Table of formation energy, minimum direct gap, density and mean nearest-neighbour distance for crystals that contain niobium

This page lists the formation energy, minimum direct gap, density and mean nearest-neighbour distance of 18 crystals that contain niobium. I calculated all values with PBE in CP2K 2026.2.

| crystal | structure | formation energy (eV/atom) | minimum direct gap (eV) | density (g/cm³) | mean nearest-neighbour distance (Å) |
|---|---|---|---|---|---|
| K6NbSbSe8 | R3 | -1.00 | 1.30 | 3.30 | 2.8094 |
| KNbSe3 | R3m | -0.80 | 0.60 | 4.30 | 2.6578 |
| Ba2YNbO6 | Fm-3m | -3.11 | 2.92 | 5.88 | 2.2431 |
| Li2TaNbN4 | C2/m | -1.07 | 1.15 | 6.75 | 2.1430 |
| K2TaNbO6 | P4mm | -2.62 | 2.36 | 5.63 | 2.1103 |
| TaNbAg2O6 | R-3 | -1.94 | 1.60 | 7.86 | 2.0881 |
| YNbO4 | I-4m2 | -3.05 | 2.31 | 4.51 | 2.0315 |
| TaNbAg2O6 | C2 | -1.95 | 1.55 | 5.87 | 2.0035 |
| Sc2TaNbO8 | Immm | -3.11 | 2.20 | 5.64 | 1.9997 |
| NbGaO4 | Cmmm | -2.24 | 1.49 | 5.51 | 1.9990 |
| ScNbN2O | Cmmm | -1.86 | 1.51 | 3.66 | 1.9579 |
| Li2NbBiO6 | Amm2 | -1.64 | 0.28 | 4.39 | 1.9473 |
| Nb2O5 | Pmm2 | -2.54 | 2.08 | 4.92 | 1.9325 |
| NbVAg2O6 | R3 | -1.68 | 1.67 | 6.19 | 1.9300 |
| LiNbO3 | R3c | -2.56 | 3.55 | 4.47 | 1.9270 |
| Li2TaNbO6 | Amm2 | -2.54 | 3.37 | 4.45 | 1.9039 |
| NbCuO3 | C2/m | -1.90 | 1.09 | 4.30 | 1.8958 |
| Li2NbVO6 | Amm2 | -2.34 | 2.17 | 3.11 | 1.8352 |

Crystals with a larger minimum direct gap mostly have a lower formation energy, though not in every case. One exception is NbVAg2O6: its minimum direct gap is larger than that of NbGaO4 (1.67 eV against 1.49 eV), yet its formation energy is higher (-1.68 eV/atom against -2.24 eV/atom). I also found Li2TaNbO6 and Sc2TaNbO8 going against it. With 3.37 eV against 2.20 eV, Li2TaNbO6 has a larger minimum direct gap than Sc2TaNbO8, while its formation energy of -2.54 eV/atom is higher than that of Sc2TaNbO8, which is -3.11 eV/atom. Minimum direct gap ranges from 0.28 eV for Li2NbBiO6 up to 3.55 eV for LiNbO3. For the crystals that contain oxygen, 15 in all, the minimum direct gap averages 2.01 eV. For the remaining ones it averages 1.02 eV.